Listed below are maximum gap near the Fermi level and defect formation energy of 14 point defects in crystals that contain tin. All values were calculated with rev-vdW-DF2 using VASP 6.6.1.

| crystal | crystal structure | defect | max. gap near the Fermi level (eV) | defect formation energy (eV) |
|---|---|---|---|---|
| Ge3SnS4 | Pm | S vacancy (site 1 of 4), cell of 31 atoms | 0.8 | 2.143 |
| Hf2Sn2Se5S3 | P3m1 | Hf interstitial, cell of 37 atoms | 0.4 | −2.398 |
| MgSn3O4 | I4mm | Mg-on-Sn antisite (site 2 of 2), cell of 32 atoms | 1.6 | −1.925 |
| Sn2SeS3 | Cm | S-on-Se antisite (site 2 of 2), cell of 24 atoms | 1.0 | −0.296 |
| HfSnSe4 | P-3m1 | Cu interstitial, cell of 25 atoms | 0.2 | 0.314 |
| SnPb2O3 | P2_1/m | Li interstitial, cell of 25 atoms | 0.4 | 0.044 |
| PtSnS4 | P3m1 | Sn interstitial, cell of 25 atoms | 0.2 | 0.883 |
| SnBi4Te7 | P-3m1 | Te-on-Bi antisite (site 2 of 2), cell of 36 atoms | 0.2 | 1.268 |
| Al2CdSnO6 | P-3m1 | Li interstitial, cell of 31 atoms | 0.6 | −2.616 |
| HfSnS4 | P-3m1 | S-on-Hf antisite, cell of 24 atoms | 1.1 | 6.323 |
| BaSnF4 | P4/nmm | Sn vacancy, cell of 23 atoms | 3.5 | 2.379 |
| Ge3SnTe2Se2 | R3m | Ge-on-Te antisite (3-fold site), cell of 32 atoms | 0.3 | 1.335 |
| Sn4SeS7 | Cm | Se-on-Sn antisite (site 4 of 4), cell of 24 atoms | 0.7 | 1.947 |
| MgSnO2 | Pm | Mg-on-Sn antisite (site 1 of 3), cell of 24 atoms | 1.5 | −2.079 |

The table shows no clear tendency connecting maximum gap near the Fermi level with defect formation energy. The defect formation energy is highest for the S-on-Hf antisite in HfSnS4 and lowest for the Li interstitial in Al2CdSnO6.

The defects are neutral, and their energies are for atoms exchanged with the pure elements.